## Computed density of states near the Fermi level, net spin moment per atom and formation energy across crystals that contain silver

The table below lists density of states near the Fermi level, net spin moment per atom and formation energy for 10 crystals that contain silver, all calculated with PBEsol in GPAW 26.7.0.

| crystal | structure | DOS within 0.2 eV of the Fermi level (states/eV per atom) | net moment per atom (μB) | formation energy (eV/atom) |
|---|---|---|---|---|
| LiFeAgTe2 | C2/m | 0.906 | 0.630 | 0.11 |
| Cs2MnAgF6 | Fm-3m | 0.236 | 0.400 | -2.30 |
| Na2MnAgF6 | Fm-3m | 0.184 | 0.400 | -2.10 |
| TiCo2Ag | Pmm2 | 0.944 | 0.325 | 0.13 |
| NiAg2Rh | P4/mmm | 1.367 | 0.254 | 0.31 |
| CoCu5AgPt | Pmm2 | 0.789 | 0.180 | 0.09 |
| CoAgW4 | R-3m | 0.994 | 0.069 | 0.80 |
| Ti2Nb2Cu5Ag | P4mm | 0.745 | 0.047 | 0.03 |
| Al5Ni2AgRu | Pmm2 | 0.657 | 0.044 | -0.03 |
| Mn2Ag2SbAs | P4mm | 0.372 | 0.033 | 0.18 |

Of all entries, NiAg2Rh shows the highest density of states near the Fermi level, 1.367 states/eV per atom, and Na2MnAgF6 the lowest, 0.184 states/eV per atom. In general, a higher formation energy comes with a higher density of states near the Fermi level in this table. Not every crystal follows the trend. For Mn2Ag2SbAs the formation energy is 0.18 eV/atom, higher than the 0.09 eV/atom of CoCu5AgPt, and still its density of states near the Fermi level (0.372 states/eV per atom) is lower than that of CoCu5AgPt (0.789 states/eV per atom). Splitting the table, the 3 crystals that contain manganese average 0.264 states/eV per atom in density of states near the Fermi level, and the others 0.915 states/eV per atom.